Below, 8 crystals of space group I4/mmm that contain magnesium are listed together with their band gap, formation energy and mean nearest-neighbour distance, which were obtained from PBEsol calculations in SIESTA.

\begin{tabular}{lrrr}
\hline
crystal & band gap (eV) & formation energy (eV/atom) & mean nearest-neighbour distance (Å) \\
\hline
BaMg4 & 0.00 & -0.0028 & 3.1625 \\
CaMg2 & 0.00 & -0.0668 & 3.1839 \\
Li2MgTa2O7 & 2.05 & -2.6970 & 2.0170 \\
K2MgF4 & 6.60 & -3.3856 & 2.1656 \\
Mg2CdO3 & 1.13 & -2.2145 & 2.1266 \\
Mg2ZnO3 & 2.42 & -2.4308 & 2.1122 \\
Na2MgF4 & 5.78 & -3.2504 & 2.0235 \\
Mg2HgO3 & 0.00 & -1.9324 & 2.1326 \\
\hline
\end{tabular}

- The band gap is seen to fall at every step of the series Mg2ZnO3 2.42 eV, Mg2CdO3 1.13 eV, Mg2HgO3 0.00 eV, in which a single element is replaced by the next one down its group.
- A tendency is seen for the band gap to fall as the formation energy rises: a higher formation energy mostly goes with a smaller band gap.
- This tendency is not followed by Mg2ZnO3 and Li2MgTa2O7. Although Mg2ZnO3 has the higher formation energy (-2.4308 eV/atom, compared with -2.6970 eV/atom for Li2MgTa2O7), its band gap of 2.42 eV is larger than the 2.05 eV of Li2MgTa2O7.